**Crystals that contain platinum: mean nearest-neighbour distance and density**

The table below lists the calculated mean nearest-neighbour distance and density of 7 crystals that contain platinum. All values were obtained with PBEsol in VASP.

| crystal | mean nearest-neighbour distance (Å) | density (g/cm³) |
|---|---|---|
| PdPtIr2Si2Ge2 (Pm) | 2.42 | 12.265 |
| ThPt2Si2 (Fmmm) | 2.58 | 12.802 |
| ZrPtGe2 (Pmc2_1) | 2.60 | 10.202 |
| GaPt2Bi (Pmmn) | 2.61 | 14.271 |
| Ni2Pt3Ru (C2/m) | 2.62 | 16.641 |
| PtWMo2 (Amm2) | 2.77 | 15.579 |
| NbPt (CsCl type) | 2.78 | 14.453 |

At the upper end of the density column stands Ni2Pt3Ru with 16.641 g/cm³. At the lower end stands ZrPtGe2 with 10.202 g/cm³. The density and the mean nearest-neighbour distance tend to rise together: a higher density usually comes with a larger mean nearest-neighbour distance. Not every pair follows the rule. For Ni2Pt3Ru the density is 16.641 g/cm³ and for NbPt it is 14.453 g/cm³, yet the mean nearest-neighbour distance of Ni2Pt3Ru (2.62 Å) is smaller than that of NbPt (2.78 Å).